Table of ionisation energy and band gap for films that contain oxygen

This table covers 7 films that contain oxygen. For each crystal it gives the ionisation energy and band gap. The values come from calculations with PBEsol, run in Quantum ESPRESSO.

```
crystal,crystal structure,film,ionisation energy (eV),band gap (eV)
CaCdS2O8(010),Amm2,10.4 Å,7.6,3.62
GeO2(100),P4_12_12,9.9 Å,8.3,3.24
Li2ZnGeO4(010),C2/m,5.8 Å,6.3,2.72
Mg2ZnCdO4(110),P4mm,8.8 Å,4.8,1.22
Ca4SbAsO(100),I4mm,4.6 Å,2.7,1.03
AlGaCu2O4(10-10),P-3m1,5.0 Å,5.0,1.02
Ti2CO2(100),I-4m2,9.8 Å,4.4,0.17
```

Where the band gap is larger, the ionisation energy is usually higher too. CaCdS2O8(010) and GeO2(100) form an exception. CaCdS2O8(010) has the larger band gap of the two, with 3.62 eV against 3.24 eV. Its ionisation energy, however, is lower, with 7.6 eV against 8.3 eV. Compare Ca4SbAsO(100) with AlGaCu2O4(10-10). Their band gap is close, at 1.03 eV and 1.02 eV. Their ionisation energy is clearly different, at 2.7 eV and 5.0 eV.